A comparison of minimum optical phonon frequency, maximum zone-centre phonon frequency without LO shift and formation energy among crystals of space group I-4m2

The following table summarises calculated minimum optical phonon frequency, maximum zone-centre phonon frequency without LO shift and formation energy for 13 crystals of space group I-4m2, obtained with MACE-MPA-0 in MACE.

```
crystal,min. optical phonon at Γ (cm⁻¹),"max. phonon at Γ, no LO shift (cm⁻¹)",formation energy (eV/atom)
GeSn,41.46,216.4,0.154
AlNiCu,175.37,279.3,0.013
In3Sb2As,43.67,194.0,-0.148
SmGa3Au,-26.23,249.8,-0.581
YInGeSe4,-87.09,178.9,-0.815
Sc2GeTe4,-42.93,185.9,-0.834
Sc2GeSe4,-30.56,216.2,-1.202
HfTiS4,-143.02,297.7,-1.277
Sc2GeS4,-59.88,282.9,-1.332
SnSiO4,-80.61,807.0,-2.108
NbAlSiGeO8,61.09,956.7,-2.451
NbAlSi2O8,-27.95,1009.6,-2.763
YNbO4,-166.47,634.9,-3.167
```

Sorting the crystals by maximum zone-centre phonon frequency without LO shift reveals a general tendency for the formation energy to be lower where the maximum zone-centre phonon frequency without LO shift is higher. A counterexample is provided by GeSn, whose maximum zone-centre phonon frequency without LO shift of 216.4 cm⁻¹ is higher than the 178.9 cm⁻¹ of YInGeSe4, while its formation energy of 0.154 eV/atom is higher than that of YInGeSe4, which is -0.815 eV/atom.

Where the table gives a phonon frequency below zero, this is an imaginary frequency rather than a real one. It tells us that the structure, as given, is not stable.